# Net spin moments per atom of crystals of space group P4/mmm that contain platinum

For this part of the report we calculated the net spin moments per atom of 10 crystals of space group P4/mmm that contain platinum using r2SCAN in VASP 6.6.1, and the results are collected in the table. The geometries were relaxed first, using PBEsol, and then kept fixed for these calculations. The mean atomic mass in the table is not a calculated result, since it follows directly from the formula.

```
crystal,mean atomic mass (u),net moment per atom (μB)
MnFePt2,125,0.0
FePt3,160,0.0
Fe2PtOs,124,0.0
CoNi2Pt3,127,0.8
Fe2Ni2Pt5Si,123,0.9
FeNi2Pt3,126,1.0
MnNi6Pt,75,1.1
Fe2Ni9Pt,70,1.1
Co7Pd6Pt,89,1.2
Fe5Ni3Pt2,85,1.7
```

Fe2PtOs and FeNi2Pt3 have nearly the same mean atomic mass (124 u and 126 u), but their net spin moments per atom are clearly different (0.0 μB and 1.0 μB). Most of the time, the crystals whose mean atomic mass is higher are the ones whose net spin moment per atom is smaller. This does not hold for CoNi2Pt3 and MnFePt2, though: the mean atomic mass of CoNi2Pt3 is higher (127 u compared with 125 u), yet its net spin moment per atom is larger than that of MnFePt2 (0.8 μB compared with 0.0 μB). FeNi2Pt3 and Fe2PtOs also break the pattern: FeNi2Pt3 has the higher mean atomic mass (126 u against 124 u), yet its net spin moment per atom of 1.0 μB is larger than the 0.0 μB of Fe2PtOs.